Recorded below are the electronic permittivity, effective electron mass and elastic constant C11 of 12 crystals that contain phosphorus. Every value was calculated with PBEsol using VASP.

```
crystal,electronic relative permittivity,electron mass (mₑ),C11 (GPa)
Al2AsP (R3m),8.9,0.31,144.2
Al2Ga3InP6 (P-4m2),10.0,0.34,152.7
B6PN5 (R3),5.7,0.41,754.2
RbAg2PS4 (I-42m),6.3,0.23,75.5
Lu2AsPO8 (I-4m2),3.5,0.56,282.5
CaAlPO (P6_3mc),6.1,0.34,154.8
ScZn2PN4 (I-4),6.2,0.45,228.7
Li3PO4 (I-42m),2.6,0.61,122.0
BPO4 (I-4),2.6,0.58,144.5
LiMgP (half-Heusler),7.0,0.31,113.8
Ca2PCl (P3m1),4.9,0.75,67.5
Ca2PI (P3m1),5.4,0.74,60.9
```

Sorting the table by electronic permittivity shows the effective electron mass decreasing for the most part. A departure from this is found for Al2Ga3InP6 and RbAg2PS4. Although the electronic permittivity of Al2Ga3InP6 is higher (10.0 versus 6.3), its effective electron mass is larger (0.34 mₑ versus 0.23 mₑ). RbAg2PS4 and ScZn2PN4 have almost the same electronic permittivity (6.3 and 6.2) but a clearly different effective electron mass (0.23 mₑ and 0.45 mₑ).